Using PySCF with PBE, I calculated the band gaps of 8 crystals that contain selenium, as listed below. I used structures that had been relaxed beforehand with r2SCAN+D3(BJ). The mean atomic mass was derived from the formula rather than from the runs.

| crystal | structure | band gap (eV) | mean atomic mass (u) |
|---|---|---|---|
| MoTeSe | R3m | 0.690 | 101 |
| CuSe | P4/nmm | 0.000 | 71 |
| Mo2TeSe2S | P2_1/m | 0.834 | 85 |
| HfSe2 | CdI2 type | 0.611 | 112 |
| CuSe | P6_3/mmc | 0.000 | 71 |
| CuSe | rock salt | 0.000 | 71 |
| WMo2Te3Se3 | Cm | 0.762 | 111 |
| WSe2 | P6_3/mmc | 0.996 | 114 |

- There was a general tendency for a larger band gap to go with a higher mean atomic mass.
- This did not hold for Mo2TeSe2S compared with HfSe2. With a larger band gap of 0.834 eV against 0.611 eV, Mo2TeSe2S still had a lower mean atomic mass, 85 u against 112 u.
- For the 3 crystals that contain copper, the band gap averaged 0.000 eV, compared with 0.779 eV for the remaining ones.

Measured band gaps are usually larger than those calculated with PBE.